Computed minimum direct gap and electron affinity for a set of films with (100) faces

For each of the 9 films with (100) faces below, the minimum direct gap and electron affinity were calculated with HSE06@PBE, using GPAW. The crystal structures were relaxed beforehand with PBEsol.

```json
[
  {"crystal": "Sn2SeS(100)", "crystal structure": "Pmn2_1", "film": "6.2 Å", "minimum direct gap (eV)": 1.245, "electron affinity (eV)": 4.13},
  {"crystal": "NaLaCd4P4(100)", "crystal structure": "P2/m", "film": "14.0 Å", "minimum direct gap (eV)": 1.629, "electron affinity (eV)": 2.95},
  {"crystal": "Ga3SbAs2(100)", "crystal structure": "Imm2", "film": "4.1 Å", "minimum direct gap (eV)": 2.169, "electron affinity (eV)": 3.41},
  {"crystal": "Ga3AsP2(100)", "crystal structure": "Cmc2_1", "film": "11.6 Å", "minimum direct gap (eV)": 2.291, "electron affinity (eV)": 3.64},
  {"crystal": "NaInTeSe(100)", "crystal structure": "C2/m", "film": "8.0 Å", "minimum direct gap (eV)": 2.637, "electron affinity (eV)": 3.66},
  {"crystal": "LiInO2(100)", "crystal structure": "I4_1/amd", "film": "8.7 Å", "minimum direct gap (eV)": 3.492, "electron affinity (eV)": 3.36},
  {"crystal": "MgSiO3(100)", "crystal structure": "C2/m", "film": "10.3 Å", "minimum direct gap (eV)": 5.038, "electron affinity (eV)": 2.88},
  {"crystal": "Na2MgCl4(100)", "crystal structure": "Pbam", "film": "17.2 Å", "minimum direct gap (eV)": 5.234, "electron affinity (eV)": 2.54},
  {"crystal": "HfSiO4(100)", "crystal structure": "P4/nbm", "film": "7.5 Å", "minimum direct gap (eV)": 6.013, "electron affinity (eV)": 2.85}
]
```

- Of the crystals listed, HfSiO4(100) has the largest minimum direct gap (6.013 eV) and Sn2SeS(100) the smallest (1.245 eV).
- Crystals with a larger minimum direct gap generally have a smaller electron affinity, though not without exception.
- NaInTeSe(100) and NaLaCd4P4(100) run against this trend. The minimum direct gap of NaInTeSe(100) is larger (2.637 eV versus 1.629 eV), while its electron affinity is larger (3.66 eV versus 2.95 eV).
- Splitting the table, the 3 crystals that contain oxygen give a mean minimum direct gap of 4.848 eV, while the others give 2.534 eV.